Crystals of space group I4/mmm that contain oxygen and their calculated density and mean nearest-neighbour distance

Calculated values of the density and mean nearest-neighbour distance for 17 crystals of space group I4/mmm that contain oxygen are summarized below. The calculations used rev-vdW-DF2 as implemented in VASP 6.6.1. Only the mean atomic mass is not a computed quantity here, as it is determined by the formula.

```
crystal,density (g/cm³),mean nearest-neighbour distance (Å),mean atomic mass (u)
Ti2CO2,3.7,2.050,27.95
Bi2SeO2,9.4,2.524,105.79
CuO,7.1,2.088,39.77
Sb3S3O2,5.4,2.354,61.68
CuPb2Cl2O2,7.6,2.436,82.98
NiO,7.0,2.062,37.35
Ni3CuO4,6.9,2.007,37.95
Mg3Cu2Cl2O4,4.0,2.153,30.45
Sr3Co2Cl2O5,5.0,2.244,44.30
Ca3Cu2Cl2O4,4.0,2.240,34.75
Cd2CuCl2O2,6.1,2.312,55.89
Zn3Cu2Cl2O4,5.7,2.135,41.65
Mg2CuCl2O2,3.4,2.222,30.72
Ba2SnO4,6.6,2.238,65.34
Sc2SeO2,4.5,2.285,40.18
Ca2CuCl2O2,3.7,2.323,35.23
Ca2SiO4,3.8,1.943,24.61
```

Among these crystals, Bi2SeO2 has the largest mean nearest-neighbour distance, 2.524 Å, and Ca2SiO4 the smallest, 1.943 Å. Crystals with a larger mean nearest-neighbour distance tend to have a higher mean atomic mass as well, although the trend is not strict.

An example that departs from the trend is Mg3Cu2Cl2O4. Its mean nearest-neighbour distance of 2.153 Å lies above the 2.007 Å of Ni3CuO4, yet its mean atomic mass is lower: 30.45 u against 37.95 u. The same kind of deviation appears for Ca2CuCl2O2 relative to Zn3Cu2Cl2O4, since Ca2CuCl2O2 combines a larger mean nearest-neighbour distance (2.323 Å, compared with 2.135 Å) with a lower mean atomic mass (35.23 u, compared with 41.65 u). Mg2CuCl2O2 and Ba2SnO4 have nearly the same mean nearest-neighbour distance, 2.222 Å and 2.238 Å, but clearly different mean atomic masses, 30.72 u and 65.34 u.